Calculations with PET-OMat-S+D3(BJ) in UPET were performed for 12 point defects in crystals that contain oxygen, and the resulting change in volume per atom and distance to the site's neighbours are collected in the table below.

```
crystal   crystal structure                                          defect  change in volume (%)  mean distance to neighbours (Å)
HfTi3O8                P2/m                                        12.5% Cl                 8.748                             2.49
AlGa3O6                  R3                                        16.7% Sn                 5.609                             2.20
SiO2                   Ibam                      Se-doped, cell of 54 atoms                 3.808                             2.21
CaMgC2O6                R-3                      Al-doped, cell of 40 atoms                 2.818                             1.70
ZrO2                 Pca2_1                                        12.5% Cd                 2.169                             2.33
LaVO4              I4_1/amd                                         12.5% N                 1.373                             1.80
Sr3Sc2O6             I4/mmm                       K-doped, cell of 33 atoms                 0.889                             2.73
HfGe3O8                Cmmm                                         6.25% N                 0.700                             1.98
AlInO3                  R32                                         4.17% N                 0.535                             2.04
NbInO4                 P2/c                       W-doped, cell of 24 atoms                 0.029                             2.01
SnPbO2               P4/nmm  25% N, +1.6% biaxial strain in the (001) plane                −0.145                             2.32
YAl2BiO6                R32                      Ti-doped, cell of 40 atoms                −0.609                             2.03
```

The change in volume per atom ranges from −0.609 % for Ti-doped YAl2BiO6 to 8.748 % for HfTi3O8 with 12.5% Cl. In this set of crystals, the distance to the site's neighbours shows no clear dependence on the change in volume per atom.